I calculated the maximum shift of a host atom and outward shift of the neighbours of 11 point defects in crystals that contain niobium with PBEsol, using VASP 6.6.1, and put the results in the table below.

```
crystal	crystal structure	defect	max. shift of a host atom (Å)	mean outward shift of neighbours (Å)
LiNbO3	R-3	Nb vacancy, cell of 39 atoms	0.543	0.3
Hf2NbVO8	Cmm2	Hf vacancy (site 2 of 2), cell of 23 atoms	0.427	0.2
Nb3Te4	P6_3/m	Te-on-Nb antisite, cell of 28 atoms	0.391	0.2
NbNiSi	half-Heusler	Ni-on-Nb antisite, cell of 24 atoms	0.125	0.1
KNbO3	Amm2	K vacancy, cell of 29 atoms	0.045	0.0
TaNbC2	P-6m2	C vacancy (next to 2 Nb and 3 Ta), cell of 31 atoms	0.104	0.0
TaNb3Sb4	Pmm2	Nb-on-Ta antisite, cell of 32 atoms	0.006	0.0
TaNb3O8	Cmmm	O vacancy (site 2 of 3), cell of 23 atoms	0.291	0.0
ZrNbO4	P-4m2	O vacancy (10-fold site), cell of 23 atoms	0.209	-0.1
K3TaNb2O9	Amm2	Nb vacancy, cell of 29 atoms	1.307	-0.2
NbRuO4	Cmmm	O vacancy (next to 1 Nb and 2 Ru), cell of 23 atoms	0.653	-0.4
```

The maximum shift of a host atom tells you little about the outward shift of the neighbours in this table. I don't see a consistent pattern. The Nb vacancy in LiNbO3 has the largest outward shift of the neighbours in the table at 0.3 Å, and the O vacancy in NbRuO4 has the smallest outward shift of the neighbours at −0.4 Å.